Listed below are formation energy, elastic constant C13 and mean nearest-neighbour distance of 17 crystals that contain lithium. All values were calculated with MACE-MPA-0 using MACE 0.3.16. Calculations of this kind do not establish that all of these crystals can be made. Some exist only on paper.

```
crystal            formation energy (eV/atom)  C13 (GPa)  mean nearest-neighbour distance (Å)
LiAgIr2O6 (R3)                          −0.86        133                                 2.01
LiAu8 (I4/mmm)                          −0.16        110                                 2.87
Li2ScTaIr4 (R-3m)                       −0.57        109                                 2.62
LiAsO2 (R-3m)                           −1.31         41                                 2.21
Li6MgO4 (P6_3mc)                        −1.95         39                                 1.92
LiYSeO (P3m1)                           −2.21         34                                 2.19
LiYTeO (P3m1)                           −1.93         30                                 2.19
Li4GaAu2Pb (R3m)                        −0.46         27                                 2.69
Li2CdSiSe4 (I-4)                        −0.84         27                                 2.43
Na2Li2SO (R3m)                          −1.23         24                                 2.32
LiCrAsCl (P3m1)                         −0.67         23                                 2.51
Li4GaIn2Sb (R-3m)                       −0.32         13                                 2.86
LiInTeSe (P3m1)                         −0.66         12                                 2.84
Na2Li4InSb (R-3m)                       −0.35         12                                 2.98
Li9Si4 (P6_3/mmc)                       −0.25          5                                 2.53
LiInS (P4/mmm)                          −0.54          4                                 2.57
Li2MgSi2O6 (R-3)                        −2.50        −11                                 1.73
```

The table shows no clear tendency connecting mean nearest-neighbour distance with elastic constant C13. Mean elastic constant C13: 7 GPa for the 3 crystals that contain silicon, 44 GPa for the others. LiAu8 and LiInTeSe match in mean nearest-neighbour distance (2.87 Å against 2.84 Å) but not in elastic constant C13 (110 GPa against 12 GPa).